The table lists mean nearest-neighbour distance and band gap for 9 crystals of space group R-3m that contain oxygen, all calculated with PBEsol in Quantum ESPRESSO 7.5.

| crystal | mean nearest-neighbour distance (Å) | band gap (eV) |
|---|---|---|
| Cs2O | 2.806 | 0.952 |
| K2Sn2O3 | 2.306 | 0.969 |
| HfNbO4 | 2.153 | 0.000 |
| Sr3Zr2Nb2O12 | 2.131 | 2.223 |
| MgO | 2.108 | 4.018 |
| Li3PdOs3O8 | 2.079 | 0.000 |
| CoO | 2.075 | 0.000 |
| Ba3Ta2O8 | 2.031 | 4.482 |
| CoNiO2 | 1.821 | 0.000 |

Comparing the mean nearest-neighbour distance with the band gap row by row gives no clear pattern. A clear contrast appears between HfNbO4 and Sr3Zr2Nb2O12: nearly equal in mean nearest-neighbour distance (2.153 Å, 2.131 Å), they differ in band gap (0.000 eV, 2.223 eV). With 2.806 Å, Cs2O has the largest mean nearest-neighbour distance in the table, while CoNiO2 has the smallest, 1.821 Å.